Formation energy, minimum direct gap, density and volume per atom calculated for crystals that contain selenium

The formation energy, minimum direct gap, density and volume per atom of 19 crystals that contain selenium, calculated at the PBE+D3 level with VASP, are listed in the table.

\begin{tabular}{lrrrrr}
\hline
crystal & structure & formation energy (eV/atom) & minimum direct gap (eV) & density (g/cm³) & volume per atom (Å³) \\
\hline
Sb2Se3 & Pnma & -0.2655 & 0.800 & 5.8 & 27.736 \\
As2Se3 & R-3m & -0.1265 & 0.316 & 5.5 & 23.259 \\
ZnSe & zinc blende & -0.7039 & 1.303 & 5.3 & 22.684 \\
In4TeSe2S & P3m1 & -0.4786 & 0.248 & 5.3 & 30.655 \\
GaInSe2 & P6\_3mc & -0.5429 & 0.308 & 5.2 & 27.501 \\
In4Se3S & P3m1 & -0.5453 & 0.378 & 5.2 & 29.290 \\
Ga3InSe4 & P3m1 & -0.5682 & 0.518 & 5.1 & 26.296 \\
Zn2SeS & P-4m2 & -0.7825 & 1.621 & 4.8 & 21.069 \\
Zn2SeS & R3m & -0.7796 & 1.484 & 4.8 & 21.083 \\
Mg3ZnSe4 & Cmmm & -1.0820 & 0.667 & 4.7 & 19.969 \\
LiAsSe2 & Cc & -0.5994 & 0.706 & 4.7 & 21.387 \\
Ga4TeSeS2 & P3m1 & -0.5508 & 0.382 & 4.6 & 24.806 \\
Ga2SeS & P-6m2 & -0.6510 & 1.001 & 4.4 & 23.533 \\
Mg3Cd3Se5S & P3m1 & -0.9605 & 1.205 & 4.3 & 26.674 \\
Na2Se3 & Cmc2\_1 & -0.7215 & 0.731 & 3.9 & 24.027 \\
Al4Te2SeS & P3m1 & -0.5308 & 1.155 & 3.6 & 27.391 \\
ZnBe3SeS3 & R3m & -0.9209 & 2.645 & 3.4 & 16.222 \\
Al4TeSe2S & P3m1 & -0.6370 & 1.350 & 3.4 & 25.837 \\
Al2SeS & P-6m2 & -0.8152 & 2.351 & 2.9 & 23.513 \\
\hline
\end{tabular}

Among the crystals listed, In4TeSe2S exhibits the largest volume per atom, at 30.655 Å³, while ZnBe3SeS3 exhibits the smallest, at 16.222 Å³. As a general tendency, crystals whose formation energy is higher also have a larger volume per atom. This tendency is not followed by LiAsSe2 and Mg3Cd3Se5S. Although the formation energy of LiAsSe2 is higher (-0.5994 eV/atom against -0.9605 eV/atom), its volume per atom of 21.387 Å³ is smaller than the 26.674 Å³ of Mg3Cd3Se5S. A similar exception is presented by As2Se3 and Ga3InSe4. For As2Se3, a higher formation energy was calculated (-0.1265 eV/atom, compared with -0.5682 eV/atom for Ga3InSe4), but the volume per atom obtained for As2Se3 (23.259 Å³) is smaller than that of Ga3InSe4, which amounts to 26.296 Å³. For the 5 crystals that contain zinc, the volume per atom averages 20.205 Å³, against 25.850 Å³ for all other entries.